Here are 15 crystals of three elements together with their density of states near the Fermi level, net spin moment per atom and degree of spin polarisation near the Fermi level. These values are calculated, not measured: the method is r2SCAN, and the program is Quantum ESPRESSO 7.5. The structures used here were relaxed beforehand with PBEsol.

```
crystal   structure  DOS within 0.2 eV of the Fermi level (states/eV per atom)  net moment per atom (μB)  degree of spin polarisation (%)
Ni2PdPt        Pmm2                                                      1.269                      0.61                            79.44
CoW6Mo        P-6m2                                                      1.055                      0.19                            25.88
Ni2AgAu        Pmm2                                                      1.043                      0.25                            70.64
Mn2FeCo        Immm                                                      0.756                      2.72                            34.12
Mn3NiN       P4/mmm                                                      0.699                      2.12                            37.43
BaMnAu2      P4/mmm                                                      0.645                      1.11                            39.25
Fe2PdPt      I4/mmm                                                      0.557                      1.80                            59.90
MnRu2Si     Heusler                                                      0.524                      0.77                            88.26
MnCoNi2        Pmmm                                                      0.512                      1.69                            47.75
Mn3NiN        Pm-3m                                                      0.482                      2.12                             2.62
MnNi2Si     Heusler                                                      0.459                      1.08                            19.73
TiAl2Co3      P-3m1                                                      0.387                      0.17                            72.58
CrFeB2       Pmc2_1                                                      0.323                      0.95                            22.77
BaFeO3     P6_3/mmc                                                      0.293                      0.40                           100.00
Al2CoCu      P4/mmm                                                      0.260                      0.15                             5.51
```

If we sort the crystals by degree of spin polarisation near the Fermi level, the net spin moment per atom values come out in no recognisable order. Of all the crystals listed, Mn2FeCo has the largest net spin moment per atom, 2.72 μB, while Al2CoCu has the smallest, 0.15 μB.